All values in the table are calculated results: the mean nearest-neighbour distance, density and density of states near the Fermi level of 12 crystals that contain aluminium, obtained with r2SCAN+rVV10 in the unnamed plane-wave code.

```
crystal           mean nearest-neighbour distance (Å)  density (g/cm³)  DOS within 0.2 eV of the Fermi level (states/eV per atom)
Cr2Al (I4/mmm)                                  2.438              5.9                                                      0.780
Al3Co4Si (R3)                                   2.310              6.3                                                      0.752
AlRu (CsCl type)                                2.577              8.1                                                      0.740
Ti3AlC (Pm-3m)                                  2.252              4.2                                                      0.555
Al3Ir2 (P-3m1)                                  2.492             10.0                                                      0.498
TiAlNiCu (F-43m)                                2.552              6.4                                                      0.475
Al5Ni (C2/m)                                    2.693              3.7                                                      0.363
Al4Ni3Pt (Pm)                                   2.422              7.9                                                      0.335
Al2PN (P-3m1)                                   2.198              3.5                                                      0.278
AlBCS (P3m1)                                    1.974              2.8                                                      0.268
AlBP2 (P-3m1)                                   2.183              3.0                                                      0.256
Al3Co (P6_3/mmc)                                2.412              4.2                                                      0.175
```

Crystals with a larger mean nearest-neighbour distance mostly also have a higher density. Al5Ni and Al4Ni3Pt depart from this pattern. The mean nearest-neighbour distance is larger for Al5Ni (2.693 Å) than for Al4Ni3Pt (2.422 Å), yet the density of Al5Ni, at 3.7 g/cm³, is lower than the 7.9 g/cm³ found for Al4Ni3Pt. Al5Ni comes out with the largest mean nearest-neighbour distance in the table, 2.693 Å, while AlBCS has the smallest, 1.974 Å. The mean nearest-neighbour distance is almost the same for Al4Ni3Pt (2.422 Å) and Al3Co (2.412 Å), while the density differs clearly: 7.9 g/cm³ against 4.2 g/cm³.